A table of band gap on the k-point mesh and net spin moment per atom for crystals that contain cobalt

The table gives calculated band gap on the k-point mesh and net spin moment per atom for 8 crystals that contain cobalt. The calculations were done in VASP at the r2SCAN level. All crystal structures come from an earlier relaxation with PBE+U. Zero stands for any gap under 0.1 eV.

```
crystal     structure  gap on the k-point mesh (eV)  net moment per atom (μB)
Y4CoO7            P-1                           1.5                      0.00
VCoO3F2          Cmcm                           0.8                      0.57
Na2CoAgO3         P-1                           0.8                      0.00
TlCoW2O8           P1                           0.7                      0.33
Na2Co2B2O7      P-31c                           0.4                      0.61
Sr3CoRu2O9        P-1                           0.3                      0.27
LiMnCoF6         P321                           0.2                      0.11
Co6Cu4SO12       Fmm2                           0.0                      0.00
```

Comparing the band gap on the k-point mesh with the net spin moment per atom does not show a clear pattern for these crystals.